## Exercise: Fermi velocity and degree of spin polarisation near the Fermi level for a set of crystals of space group R-3m

Consider the following 7 crystals of space group R-3m. Their Fermi velocity and degree of spin polarisation near the Fermi level were calculated using FLEUR MaX-R8.1 at the PBE level, and the results are given in the table. The crystal structures had been relaxed beforehand with PBEsol. The mean atomic mass is simply worked out from the formula, and so stands apart from the calculated values.

<table>
<tr><th>crystal</th><th>mean Fermi velocity (×10⁵ m/s)</th><th>degree of spin polarisation (%)</th><th>mean atomic mass (u)</th></tr>
<tr><td>NaNiO2</td><td>1.367</td><td>99.97</td><td>28</td></tr>
<tr><td>FeAgO2</td><td>1.143</td><td>92.20</td><td>49</td></tr>
<tr><td>ScVAs2</td><td>2.044</td><td>75.21</td><td>61</td></tr>
<tr><td>CoNi2Ru</td><td>2.905</td><td>32.54</td><td>69</td></tr>
<tr><td>TaVS2</td><td>3.299</td><td>1.58</td><td>74</td></tr>
<tr><td>GdGa</td><td>4.725</td><td>25.67</td><td>113</td></tr>
<tr><td>NiPt</td><td>3.399</td><td>63.74</td><td>127</td></tr>
</table>

The highest degree of spin polarisation near the Fermi level in the table belongs to NaNiO2, at 99.97 %, and the lowest to TaVS2, at 1.58 %. The degree of spin polarisation near the Fermi level and the Fermi velocity broadly move in opposite directions: the crystals with a higher degree of spin polarisation near the Fermi level are, for the most part, those with a lower Fermi velocity. Compare NaNiO2 with FeAgO2. The degree of spin polarisation near the Fermi level of NaNiO2 is higher (99.97 % against 92.20 %), while its Fermi velocity is higher (1.367 ×10⁵ m/s against 1.143 ×10⁵ m/s).